**Computed minimum direct gaps for a set of crystals that contain arsenic**

The entries of the following table give the minimum direct gaps of 15 crystals that contain arsenic, as computed with PBE0 in VASP. The geometries were taken from an earlier relaxation with PBEsol. The mean atomic mass listed in the table is obtained from the formula, not from the calculations.

| crystal | minimum direct gap (eV) | mean atomic mass (u) |
|---|---|---|
| Ga3SbAsP (P3m1) | 1.111 | 73 |
| Ga5SbAs4 (R3m) | 1.151 | 77 |
| Ga2InAs3 (P3m1) | 1.324 | 80 |
| Al2SbAs (P3m1) | 1.711 | 63 |
| GaAlAs2 (P3m1) | 2.198 | 62 |
| Al6Sb3AsP2 (Pmm2) | 2.202 | 55 |
| Al2SbAs (Pmn2_1) | 2.291 | 63 |
| Mg3As2 (P-3m1) | 2.380 | 45 |
| Ga4As3P (Pc) | 2.429 | 67 |
| La2AsN (P3m1) | 2.587 | 92 |
| Al5InAs6 (P3m1) | 2.611 | 58 |
| Al3GaAs2P2 (R3m) | 3.242 | 45 |
| Na3AsS3 (R3c) | 4.011 | 34 |
| Na2NbAsO6 (R32) | 4.050 | 31 |
| Mg2As2O7 (C2/m) | 5.887 | 28 |

The two ends of the range in minimum direct gap are marked by Mg2As2O7, with 5.887 eV, and by Ga3SbAsP, with 1.111 eV. On the whole, the mean atomic mass runs against the minimum direct gap, with crystals of larger minimum direct gap mostly showing a lower mean atomic mass.

Comparing La2AsN with Al2SbAs (P3m1) shows a departure from the tendency: La2AsN has the larger minimum direct gap (2.587 eV versus 1.711 eV) but the higher mean atomic mass (92 u versus 63 u). Likewise, Ga4As3P does not follow the tendency when set beside GaAlAs2. Its minimum direct gap of 2.429 eV is larger than the 2.198 eV of GaAlAs2, while its mean atomic mass, at 67 u, is higher than the 62 u of GaAlAs2. Taking the 5 crystals that contain antimony as one group, their mean minimum direct gap comes to 1.693 eV, against 3.072 eV for all other crystals in the table.